Crystals with the rock-salt structure, calculated lattice parameter a and density

Calculated values (AM05, SIESTA) of the lattice parameter a and density are tabulated for 16 crystals with the rock-salt structure. Values of mean atomic mass follow directly from the chemical formula.

| crystal | a (Å) | mean atomic mass (u) | density (g/cm³) |
|---|---|---|---|
| TaGe | 5.207 | 126.79 | 11.9 |
| BiSb | 6.333 | 165.37 | 8.6 |
| InN | 4.681 | 64.41 | 8.3 |
| CuH | 3.818 | 32.28 | 7.7 |
| CrC | 4.029 | 32.00 | 6.5 |
| LaSe | 6.062 | 108.94 | 6.5 |
| SnTe | 6.343 | 123.16 | 6.4 |
| SnSe | 6.014 | 98.84 | 6.0 |
| YAs | 5.761 | 81.91 | 5.7 |
| GeSe | 5.645 | 75.80 | 5.6 |
| LaP | 5.989 | 84.94 | 5.3 |
| SnS | 5.795 | 75.38 | 5.1 |
| ScN | 4.474 | 29.48 | 4.4 |
| AlN | 4.054 | 20.49 | 4.1 |
| NaBr | 6.025 | 51.45 | 3.1 |
| NaCl | 5.699 | 29.22 | 2.1 |

A tendency is seen for the lattice parameter a to be larger in crystals whose mean atomic mass is higher. An exception is TaGe: its mean atomic mass is higher than that of NaBr (126.79 u against 51.45 u), yet its lattice parameter a is smaller (5.207 Å against 6.025 Å). A clear difference in the lattice parameter a (4.474 Å against 5.699 Å) is found between ScN and NaCl, despite almost equal mean atomic masses (29.48 u against 29.22 u).